The table lists the calculated maximum zone-centre phonon frequency without LO shift, Young's modulus, elastic constant C12 and effective electron mass of 10 crystals that contain hydrogen. All values were obtained with PBE in GPAW 26.7.0.

```
crystal,structure,"max. phonon at Γ, no LO shift (cm⁻¹)",Young's modulus (GPa),C12 (GPa),electron mass (mₑ)
SrReH9,P6_3/mmc,2083.77,48.1,20,1.428
Rb2KScH6,Fm-3m,1396.16,30.6,8,0.818
CsRb3H2Br2,I4/mmm,374.22,16.3,5,0.554
YHF2,P4/mmm,1346.14,66.0,13,1.872
CaReH9,P6_3/mmc,2107.63,34.2,23,1.581
NaLiSiH6,F-43m,1919.06,52.4,18,0.481
K2HCl,R-3m,579.91,22.4,9,0.512
Cs2HF,R-3m,592.37,21.2,10,0.548
SrAgHSe,P4/nmm,843.86,61.0,25,0.194
Li2PdH4,I4/mmm,1870.52,31.0,7,0.354
```

Of all entries, SrAgHSe has the highest elastic constant C12 (25 GPa) and CsRb3H2Br2 the lowest elastic constant C12 (5 GPa). The elastic constant C12 and the Young's modulus tend to rise together: where the elastic constant C12 is higher, the Young's modulus is mostly higher as well. The tendency does not hold for CaReH9 compared with YHF2. Although the elastic constant C12 of CaReH9 is higher, at 23 GPa against 13 GPa, its Young's modulus of 34.2 GPa is lower than the 66.0 GPa of YHF2.